## Band gap and ionisation energy for a set of single layers

For 13 single layers, the band gap and ionisation energy were calculated with HSE06@PBE using GPAW, and the results are collected in the following table. Before these calculations, all structures were relaxed with LDA.

| crystal | band gap (eV) | ionisation energy (eV) |
|---|---|---|
| ZnCd3Br8 | 4.7 | 7.79 |
| GeBi2Te2S2 | 0.6 | 5.17 |
| BN | 5.6 | 6.60 |
| ZnCd3F8 | 6.2 | 10.41 |
| Mg4IBr7 | 5.6 | 7.44 |
| MoSe2 | 2.1 | 5.39 |
| ZnCd3I8 | 3.2 | 6.64 |
| Mg4I5Br3 | 4.7 | 6.92 |
| ZnCd3Cl8 | 5.6 | 8.71 |
| MgI2 | 4.6 | 6.85 |
| Sn2TeSe | 0.6 | 3.86 |
| Mg4I3Br5 | 5.0 | 6.91 |
| MgBr2 | 6.2 | 8.04 |

With 10.41 eV, ZnCd3F8 shows the highest ionisation energy of the set, whereas Sn2TeSe, at 3.86 eV, shows the lowest ionisation energy. On the whole, a larger band gap goes with a higher ionisation energy in this table.

An exception to the tendency is found in BN and ZnCd3Br8, where the band gap is larger for BN (5.6 eV versus 4.7 eV) while the ionisation energy of BN is lower (6.60 eV versus 7.79 eV). A mean ionisation energy of 8.39 eV is found for the 4 crystals that contain cadmium, compared with 6.35 eV for the others.